For 10 crystals that contain rhenium I ran PBE calculations in VASP. The table shows the resulting volume per atom and density. I didn't compute the mean atomic mass. It is simply worked out from the formula.

```json
[
  {"crystal": "HfRe3", "structure": "Cu3Au type", "volume per atom (Å³)": 16.4, "mean atomic mass (u)": 184, "density (g/cm³)": 18.7},
  {"crystal": "Re3F", "structure": "Fm-3m", "volume per atom (Å³)": 14.0, "mean atomic mass (u)": 144, "density (g/cm³)": 17.1},
  {"crystal": "NaIrRe4", "structure": "F-43m", "volume per atom (Å³)": 16.4, "mean atomic mass (u)": 160, "density (g/cm³)": 16.2},
  {"crystal": "GaRe4", "structure": "Im-3m", "volume per atom (Å³)": 17.6, "mean atomic mass (u)": 163, "density (g/cm³)": 15.4},
  {"crystal": "CaRe2", "structure": "fluorite", "volume per atom (Å³)": 20.3, "mean atomic mass (u)": 137, "density (g/cm³)": 11.3},
  {"crystal": "ScRe", "structure": "Pmma", "volume per atom (Å³)": 17.7, "mean atomic mass (u)": 116, "density (g/cm³)": 10.9},
  {"crystal": "ReBr2", "structure": "fluorite", "volume per atom (Å³)": 20.9, "mean atomic mass (u)": 115, "density (g/cm³)": 9.2},
  {"crystal": "ReMoS4", "structure": "I422", "volume per atom (Å³)": 15.4, "mean atomic mass (u)": 68, "density (g/cm³)": 7.4},
  {"crystal": "Mg3Re2", "structure": "Pm-3m", "volume per atom (Å³)": 22.6, "mean atomic mass (u)": 89, "density (g/cm³)": 6.5},
  {"crystal": "ReBr2", "structure": "P4/nmm", "volume per atom (Å³)": 30.7, "mean atomic mass (u)": 115, "density (g/cm³)": 6.2}
]
```

Crystals with a larger volume per atom mostly have a lower density, though not in every case. It doesn't hold for every pair. For GaRe4 I get a volume per atom of 17.6 Å³ and a density of 15.4 g/cm³, for ReMoS4 a volume per atom of 15.4 Å³ and a density of 7.4 g/cm³, so GaRe4 has the larger volume per atom but its density is higher. The mean atomic mass explains it. For GaRe4 it is 163 u, compared with 68 u for ReMoS4, and that more than makes up for the larger volume per atom of GaRe4. ReBr2 (P4/nmm) has the largest volume per atom in the table at 30.7 Å³, and Re3F has the smallest volume per atom at 14.0 Å³.